Calculations with mBJ in VASP give the minimum direct gap and effective hole mass of 10 crystals that contain nitrogen. The table collects the results. Each structure had first been relaxed with a different method, r2SCAN. The mean atomic mass is not a result of the calculations. It follows directly from the formula.

\begin{tabular}{lrrrr}
\hline
crystal & structure & mean atomic mass (u) & minimum direct gap (eV) & hole mass (mₑ) \\
\hline
Sr6BiSbN2 & Fm-3m & 88.45 & 0.85 & 0.30 \\
In3BN4 & Pm & 51.41 & 1.08 & 0.36 \\
Sc2AlN3 & C2/m & 26.49 & 1.46 & 0.39 \\
AlGaIn3N5 & R3m & 51.12 & 1.22 & 0.46 \\
Mg3Zn3In4N8 & C2 & 46.69 & 0.94 & 0.52 \\
LuHfNO2 & Pmma & 79.89 & 2.72 & 0.64 \\
Y3Ga4N7 & C2/m & 45.98 & 2.70 & 0.66 \\
Y2ScGaN4 & R-3m & 43.56 & 2.25 & 0.70 \\
Al2BN3 & P6\_3mc & 17.80 & 5.59 & 0.82 \\
AlGa4InN6 & P3m1 & 42.06 & 1.88 & 0.85 \\
\hline
\end{tabular}

On the whole, the effective hole mass is larger where the minimum direct gap is larger. This is a tendency, not a law. Compare LuHfNO2 and AlGa4InN6. The minimum direct gap of LuHfNO2 is larger, at 2.72 eV against 1.88 eV. Yet its effective hole mass is smaller: 0.64 mₑ against 0.85 mₑ. The effective hole mass spans a range from 0.30 mₑ for Sr6BiSbN2 to 0.85 mₑ for AlGa4InN6.